A table of 17 films with (11-20) faces is given below, with the band gap, electron affinity and ionisation energy of each. These quantities were computed with LDA, and CP2K 2026.2 was used for the calculations. A different method, PBEsol, had been used to relax the crystal structures before these calculations were made.

\begin{tabular}{lrrrrr}
\hline
crystal & crystal structure & film & band gap (eV) & electron affinity (eV) & ionisation energy (eV) \\
\hline
ZnGeN2(11-20) & R3m & 8.0 Å & 0.391 & 5.4 & 5.82 \\
KBrF6(11-20) & R-3 & 3.8 Å & 3.782 & 5.1 & 8.91 \\
GaInN2(11-20) & P3m1 & 6.7 Å & 0.914 & 5.0 & 5.87 \\
GaInAsN(11-20) & P3m1 & 5.6 Å & 0.393 & 4.9 & 5.31 \\
MgGeN2(11-20) & R3m & 4.8 Å & 0.603 & 4.7 & 5.33 \\
Si5Ge4C(11-20) & R3m & 3.8 Å & 0.604 & 4.5 & 5.12 \\
AgHF2(11-20) & R-3m & 3.7 Å & 2.256 & 4.5 & 6.73 \\
MnZnSe2(11-20) & P3m1 & 8.1 Å & 0.601 & 4.4 & 5.04 \\
AlGa2N3(11-20) & P3m1 & 6.3 Å & 1.889 & 4.2 & 6.10 \\
Al2PN(11-20) & P3m1 & 5.2 Å & 1.326 & 4.2 & 5.50 \\
Zn3Cd2Se2S3(11-20) & R3m & 8.0 Å & 1.915 & 4.2 & 6.08 \\
Mg3ZnO4(11-20) & R-3m & 4.5 Å & 0.441 & 4.1 & 4.52 \\
GaInSbAs(11-20) & P3m1 & 8.6 Å & 0.956 & 4.0 & 4.98 \\
InSb(11-20) & wurtzite & 9.2 Å & 0.996 & 3.9 & 4.93 \\
GaBSbN(11-20) & R3m & 3.5 Å & 1.452 & 3.6 & 5.06 \\
ScAlO3(11-20) & R3c & 5.1 Å & 3.486 & 3.3 & 6.77 \\
KTiPBr(11-20) & R3m & 3.8 Å & 0.152 & 3.1 & 3.23 \\
\hline
\end{tabular}

When the crystals are compared in pairs, the one with the larger band gap usually also has the higher ionisation energy. Not all crystals follow the trend, as InSb(11-20) and ZnGeN2(11-20) show. The band gap is larger for InSb(11-20) (0.996 eV versus 0.391 eV), but the ionisation energy of InSb(11-20), 4.93 eV, is lower than that of ZnGeN2(11-20), 5.82 eV.